# A comparison of density and band gap among crystals of space group Fm-3m

This screening covered 17 crystals of space group Fm-3m. Their density and band gap were computed with PBEsol in the unnamed plane-wave code and are collected in the table.

| crystal | density (g/cm³) | band gap (eV) |
|---|---|---|
| CaZrF6 | 2.64 | 7.01 |
| ZrVF6 | 3.13 | 2.91 |
| Rb2SnCl6 | 3.24 | 2.44 |
| K2NaInF6 | 3.47 | 5.43 |
| YB12 | 3.50 | 0.00 |
| Rb2GeF6 | 3.82 | 6.25 |
| Cs2TlAsI6 | 4.96 | 0.60 |
| ZrTi7C8 | 5.28 | 0.00 |
| RbTlF3 | 5.46 | 1.77 |
| AlFe3 | 7.12 | 0.00 |
| Al2Au | 7.71 | 0.00 |
| InSb3 | 7.72 | 0.00 |
| FeNi3 | 9.01 | 0.00 |
| Mn3Sb | 9.30 | 0.00 |
| YbH3 | 9.35 | 0.00 |
| WTe2 | 10.29 | 0.00 |
| CoW3 | 17.48 | 0.00 |

Crystals with a larger band gap tend to have a lower density, though not without exceptions. RbTlF3 goes against the trend when set beside YB12. Its band gap is larger, 1.77 eV against 0.00 eV, while its density is higher, 5.46 g/cm³ against 3.50 g/cm³. Among the crystals that contain fluorine, 5 in number, the mean density is 3.70 g/cm³, against 7.91 g/cm³ among the others. At the two ends of the density range stand CoW3, at the top with 17.48 g/cm³, and CaZrF6, at the bottom with 2.64 g/cm³.